## Crystals that contain niobium and their density and mean nearest-neighbour distance

The density and mean nearest-neighbour distance of 7 crystals that contain niobium follow. They were calculated with SIESTA 5.4.2, using vdW-DF-cx. The mass column needs no calculation. The formula fixes it.

| crystal | density (g/cm³) | mean nearest-neighbour distance (Å) | mean atomic mass (u) |
|---|---|---|---|
| NbWTe3S (P3m1) | 8.04 | 2.6812 | 115.3 |
| NbS (WC type) | 6.73 | 2.5155 | 62.5 |
| ZrNbCN (P4/mmm) | 7.51 | 2.2475 | 52.5 |
| ZrTa2Nb2N5 (R-3m) | 10.79 | 2.2034 | 70.9 |
| Ti3NbO8 (P2/m) | 4.69 | 1.9686 | 30.4 |
| Li2NbCo3O8 (R-3m) | 5.05 | 1.9192 | 29.4 |
| TaNbO5 (P2_1/m) | 6.02 | 1.8889 | 50.6 |

The largest mean nearest-neighbour distance belongs to NbWTe3S, at 2.6812 Å. The smallest mean nearest-neighbour distance belongs to TaNbO5, at 1.8889 Å. As a rule, the mean atomic mass is higher where the mean nearest-neighbour distance is larger. The rule is not strict. Compare NbS and ZrTa2Nb2N5. The mean nearest-neighbour distance of NbS is larger: 2.5155 Å against 2.2034 Å. But its mean atomic mass is lower: 62.5 u against 70.9 u.